Results for crystals that contain indium: Debye temperatures

Below are the calculated Debye temperatures of 11 crystals that contain indium. The calculations used PBEsol as implemented in GPAW 26.7.0. The mean atomic mass depends only on the formula of a crystal and is therefore not part of the calculated results.

```
crystal                    elastic Debye temperature (K)  mean atomic mass (u)
Al2InF9 (P-3m1)                                    557.6                  28.3
AlInO3 (cubic perovskite)                          579.2                  38.0
ScInN2 (P4/mmm)                                    625.2                  46.9
LiInSi (half-Heusler)                              388.8                  49.9
AlInP2 (R3m)                                       375.0                  50.9
Sc3InC (Pm-3m)                                     537.8                  52.3
AlIn3As4 (Pmm2)                                    265.1                  83.9
In3As2P (I-4m2)                                    254.4                  87.5
GaIn3As4 (Pmm2)                                    253.5                  89.2
LiGaInPt (F-43m)                                   220.3                  96.6
InCu2Au (P-3m1)                                    202.0                 109.7
```

There is a general tendency for a higher Debye temperature to go with a lower mean atomic mass. The tendency does not hold for ScInN2 and Al2InF9. Although the Debye temperature of ScInN2 is higher (625.2 K compared with 557.6 K), its mean atomic mass of 46.9 u is higher than the 28.3 u of Al2InF9. Among these crystals, ScInN2 has the highest Debye temperature, 625.2 K, and InCu2Au has the lowest, 202.0 K. Among the 3 crystals that contain arsenic, the Debye temperature averages 257.7 K. For the remaining crystals, the average is 435.7 K.